The following table gives calculated values of the birefringence, effective electron mass, electronic permittivity and elastic constant C11 for 7 crystals of space group R-3c. All calculations were carried out with PBEsol in VASP 6.6.1.

| crystal | birefringence, extraordinary less ordinary index | electron mass (mₑ) | electronic relative permittivity | C11 (GPa) |
|---|---|---|---|---|
| AlInO3 | −0.031 | 0.277 | 4.54 | 329 |
| ZnSiO3 | −0.033 | 0.310 | 3.91 | 251 |
| Sr3LiAsO6 | −0.037 | 0.447 | 3.81 | 213 |
| InBO3 | −0.134 | 0.435 | 3.69 | 320 |
| InF3 | 0.017 | 0.494 | 2.34 | 38 |
| GaF3 | 0.010 | 0.497 | 2.34 | 86 |
| AlF3 | 0.000 | 0.543 | 1.98 | 110 |

In most cases, a crystal with a higher electronic permittivity than another had a smaller effective electron mass. One exception was Sr3LiAsO6: its electronic permittivity was higher than that of InBO3 (3.81 against 3.69), yet its effective electron mass, 0.447 mₑ, was larger than the 0.435 mₑ of InBO3.